A table of change in volume per atom and distance to the site's neighbours for point defects in crystals that contain tellurium

This table gathers calculated values of change in volume per atom and distance to the site's neighbours for 7 point defects in crystals that contain tellurium. The calculations used LDA and were run in SIESTA 5.4.2.

| crystal | crystal structure | defect | change in volume (%) | mean distance to neighbours (Å) |
|---|---|---|---|---|
| MoTeS | Cm | 12.5% Bi | 3.8 | 2.931 |
| Mo4Te7Se | Pm | 12.5% Al | 0.5 | 2.844 |
| ZnTe | wurtzite | Ge-doped, cell of 36 atoms | −1.4 | 2.414 |
| WMoTeS3 | P3m1 | N-doped, cell of 24 atoms | −1.5 | 2.014 |
| ZnCdTe2 | P-4m2 | 12.5% Bi | 2.6 | 3.024 |
| CaMg5Te6 | Cm | 10% Ga | 0.1 | 2.819 |
| W4Te3Se5 | Cm | 20% P | −1.2 | 2.380 |

The distance to the site's neighbours and the change in volume per atom broadly rise together: where the distance to the site's neighbours is larger, the change in volume per atom is mostly larger. For Ge-doped ZnTe and W4Te3Se5 with 20% P the pattern is reversed: Ge-doped ZnTe leads in distance to the site's neighbours (2.414 Å against 2.380 Å), yet its change in volume per atom is smaller (−1.4 % against −1.2 %). In this set, the change in volume per atom spans −1.5 % (N-doped WMoTeS3) to 3.8 % (MoTeS with 12.5% Bi).